# Calculated formation energy and band gap of crystals of space group Cm that contain oxygen

In this section we turn to 13 crystals of space group Cm that contain oxygen, whose formation energy and band gap were calculated with PBE using VASP and are set out in the table below. The column of mean atomic masses is derived from the formulae and does not depend on the calculations.

| crystal | formation energy (eV/atom) | mean atomic mass (u) | band gap (eV) |
|---|---|---|---|
| ZrWSb2O2 | -1.01 | 91.76 | 0.0 |
| Zn2HgO3 | -0.99 | 63.22 | 0.0 |
| ZnCdGe2O4 | -1.12 | 48.38 | 1.1 |
| ZnCuSn2O6 | -1.29 | 46.23 | 0.0 |
| Zn4CdO5 | -1.33 | 45.39 | 0.3 |
| MgZn2Cd2CoO6 | -1.34 | 44.57 | 0.0 |
| NaLi3Ta2Nb2O12 | -2.52 | 39.18 | 3.5 |
| BeCu3O4 | -0.96 | 32.96 | 0.0 |
| KAgN2O4 | -0.56 | 29.87 | 2.1 |
| NaAgN2O4 | -0.53 | 27.86 | 1.8 |
| ZnBeO2 | -2.05 | 26.60 | 2.6 |
| ScAl2GaO6 | -2.77 | 26.46 | 3.4 |
| LiAgN2O4 | -0.53 | 25.85 | 1.5 |

The band gap increases throughout the series LiAgN2O4 1.5 eV, NaAgN2O4 1.8 eV, KAgN2O4 2.1 eV, in which one element descends its group of the periodic table. Comparing the mean atomic mass with the band gap, one finds that a higher mean atomic mass goes with a smaller band gap in most of the table. A departure from this tendency is seen for NaLi3Ta2Nb2O12 and LiAgN2O4. Of the two, NaLi3Ta2Nb2O12 has the higher mean atomic mass, 39.18 u compared with 25.85 u, whereas its band gap, 3.5 eV, is larger than the 1.5 eV of LiAgN2O4.